For 8 crystals that contain manganese we have calculated the volume per atom and density with SevenNet-l3i5, using SevenNet, and the results are collected in the following table. The mean atomic mass needs no calculation of this kind, since the formula determines it.

```
crystal,structure,volume per atom (Å³),mean atomic mass (u),density (g/cm³)
MnCd,CsCl type,17.7,84,7.8
CaMn2Sb2,P-3m1,26.1,79,5.0
Mn2Ni5Pt,P4/mmm,12.0,75,10.3
Mn3Sb,Cu3Au type,13.9,72,8.6
Mn3Ni3Ge2,R-3m,11.5,61,8.8
Mn3Fe3Ge2,R-3m,11.8,60,8.4
MnAlCoNi,P4mm,11.7,50,7.1
MnFe3Co4P4,Pm,10.9,49,7.4
```

Of all the crystals in the table, CaMn2Sb2 has the largest volume per atom, 26.1 Å³, and MnFe3Co4P4 the smallest, 10.9 Å³. The mean atomic mass tends to follow the volume per atom. Crystals whose volume per atom is larger mostly show a higher mean atomic mass, though not in every case. One departure from the rule is found in CaMn2Sb2, whose volume per atom of 26.1 Å³ is larger than the 17.7 Å³ of MnCd, while its mean atomic mass of 79 u is lower than the 84 u of MnCd.